**Computed mean nearest-neighbour distance and c-axis product of resistivity and mean free path of crystals of two elements**

We calculated mean nearest-neighbour distance and c-axis product of resistivity and mean free path for 7 crystals of two elements. The method was r2SCAN, and the program was the unnamed code.

```json
[
  {"crystal": "YSi2", "structure": "R-3m", "mean nearest-neighbour distance (Å)": 2.60, "c-axis product of resistivity and mean free path (×10⁻¹⁶ Ω m²)": 26.77},
  {"crystal": "TaN", "structure": "NiAs type", "mean nearest-neighbour distance (Å)": 2.21, "c-axis product of resistivity and mean free path (×10⁻¹⁶ Ω m²)": 16.62},
  {"crystal": "YSi2", "structure": "I4/mmm", "mean nearest-neighbour distance (Å)": 2.42, "c-axis product of resistivity and mean free path (×10⁻¹⁶ Ω m²)": 12.76},
  {"crystal": "GaAu", "structure": "P4/nmm", "mean nearest-neighbour distance (Å)": 2.58, "c-axis product of resistivity and mean free path (×10⁻¹⁶ Ω m²)": 11.89},
  {"crystal": "Zr3Mo2", "structure": "R-3m", "mean nearest-neighbour distance (Å)": 2.76, "c-axis product of resistivity and mean free path (×10⁻¹⁶ Ω m²)": 9.11},
  {"crystal": "CuPt", "structure": "P4/mmm", "mean nearest-neighbour distance (Å)": 2.64, "c-axis product of resistivity and mean free path (×10⁻¹⁶ Ω m²)": 9.04},
  {"crystal": "Ti2Ta3", "structure": "I4/mmm", "mean nearest-neighbour distance (Å)": 2.82, "c-axis product of resistivity and mean free path (×10⁻¹⁶ Ω m²)": 7.38}
]
```

Sorting by the mean nearest-neighbour distance roughly sorts the crystals by the c-axis product of resistivity and mean free path in reverse. The tendency does not hold for YSi2 (R-3m) and YSi2 (I4/mmm). YSi2 (R-3m) has a larger mean nearest-neighbour distance (2.60 Å vs. 2.42 Å). Its c-axis product of resistivity and mean free path is nonetheless larger (26.77 ×10⁻¹⁶ Ω m² vs. 12.76 ×10⁻¹⁶ Ω m²). A similar mean nearest-neighbour distance does not mean a similar c-axis product of resistivity and mean free path. YSi2 (R-3m) and GaAu have 2.60 Å and 2.58 Å, but 26.77 ×10⁻¹⁶ Ω m² and 11.89 ×10⁻¹⁶ Ω m². The largest c-axis product of resistivity and mean free path belongs to YSi2 (R-3m). The smallest belongs to Ti2Ta3.